Listed: 12 crystals that contain zirconium, with their band gap and effective electron mass from WC calculations in SIESTA. Structures: relaxed with PBE before these calculations. Unlike the other columns, the mean atomic mass is not a result of the calculations but of the formula.

```
crystal            structure  band gap (eV)  mean atomic mass (u)  electron mass (mₑ)
ZrHfSn2O8               C2/m          1.804                  52.9                0.32
CaZrO3      cubic perovskite          3.156                  35.9                0.50
Ba3ZrTi2O9              Amm2          2.596                  49.5                0.79
ZrSi2GeO8              I-4m2          1.027                  29.0                0.36
Ca2ZrSnO6               Pmm2          2.182                  38.6                0.40
ZrGeO4                 P-4m2          0.786                  38.0                0.24
Ba2ZrPbO6             P4/mmm          0.928                  66.9                0.28
Zr3HfO8                 Amm2          4.015                  48.3                0.82
Sr2ZrTiO6             P4/mmm          2.239                  41.0                0.59
Ba2ZrSnO6             P4/mmm          2.665                  58.1                0.38
BaCaZr2O6             P4/mmm          3.068                  45.6                0.49
ZrHfO4                 P-4m2          4.149                  55.6                0.85
```

The largest band gap belongs to ZrHfO4, at 4.149 eV. The smallest belongs to ZrGeO4, at 0.786 eV. In most cases, the crystal with the larger effective electron mass also has the larger band gap. Ba3ZrTi2O9 and CaZrO3 go against this. Ba3ZrTi2O9 has the larger effective electron mass (0.79 mₑ against 0.50 mₑ), yet its band gap is smaller: 2.596 eV against 3.156 eV. Mean band gap: 3.323 eV for the 3 crystals that contain hafnium, 2.072 eV for the rest.